Listed are 17 crystals that contain indium with their effective electron masses, as calculated by LDA in GPAW 26.7.0. The crystal structures had been relaxed beforehand with PBEsol. Mean atomic masses are given for reference and were obtained from the formulae, not from the calculations.

| crystal | mean atomic mass (u) | electron mass (mₑ) |
|---|---|---|
| Al2GaInO6 (Cm) | 33.45 | 0.299 |
| ScAlGaInO6 (R3) | 35.25 | 0.345 |
| AlGa2InO6 (Cm) | 37.72 | 0.238 |
| LiInO2 (P4_12_12) | 38.44 | 0.333 |
| ScGa2InO6 (R3) | 39.52 | 0.297 |
| ScAlIn2O6 (R3) | 39.76 | 0.328 |
| ScAlGa3InN6 (Cm) | 40.00 | 0.214 |
| Y3Al2InN6 (P31m) | 43.30 | 0.236 |
| YGa2InO6 (P-3m1) | 43.92 | 0.294 |
| GaInO3 (R-3) | 46.51 | 0.181 |
| YInO3 (R3c) | 50.34 | 0.382 |
| In4GeO8 (C2/m) | 50.76 | 0.203 |
| AlGa2In3P6 (C2) | 58.06 | 0.096 |
| GaInP2 (R3m) | 61.62 | 0.072 |
| Al4GaInAs6 (P3m1) | 61.83 | 0.076 |
| AlGa3InAs5 (C2) | 72.56 | 0.023 |
| AlIn4As2P3 (Cm) | 72.90 | 0.042 |

On the whole, the mean atomic mass is lower where the effective electron mass is larger, although the tendency is not strict. The tendency does not hold for YInO3 compared with AlGa2InO6. With effective electron mass values of 0.382 mₑ and 0.238 mₑ, their mean atomic masses are 50.34 u and 37.72 u, so the mean atomic mass of YInO3 is higher. The largest effective electron mass in the table is found for YInO3 (0.382 mₑ), the smallest for AlGa3InAs5 (0.023 mₑ). If the table is divided, the 3 crystals that contain arsenic give a mean effective electron mass of 0.047 mₑ, and the others give 0.251 mₑ.

It should be kept in mind that some of these crystals are known only from calculations. Whether all of them can be made is not shown here.